Results for crystals that contain hafnium: densities of states near the Fermi level

The table below lists the densities of states near the Fermi level of 13 crystals that contain hafnium, which I calculated with PBEsol in FLEUR MaX-R8.1. These values rest on structures that had already been relaxed, using PBE rather than the present method. Unlike the other values, the mean atomic mass follows from the chemical formula and not from the calculations.

| crystal | structure | mean atomic mass (u) | DOS within 0.2 eV of the Fermi level (states/eV per atom) |
|---|---|---|---|
| HfVC | P3m1 | 80 | 1.21 |
| HfNbO4 | R-3m | 56 | 0.98 |
| HfIr3 | Cu3Au type | 189 | 0.72 |
| HfTiN2 | P4/mmm | 64 | 0.42 |
| HfTa2N3 | P-3m1 | 97 | 0.37 |
| HfTi2CN2 | P3m1 | 52 | 0.36 |
| Hf4Al2CN | P-3m1 | 99 | 0.36 |
| Zr4HfP3C2 | R-3m | 66 | 0.35 |
| Hf2TiCN2 | P3m1 | 74 | 0.30 |
| HfTa3C4 | Pm-3m | 96 | 0.29 |
| Hf3BC2 | I4/mmm | 95 | 0.27 |
| Hf4C3N | R-3m | 96 | 0.15 |
| ZrHf3C4 | R-3m | 84 | 0.15 |

If there is a connection between density of states near the Fermi level and mean atomic mass in these crystals, the table does not show it clearly.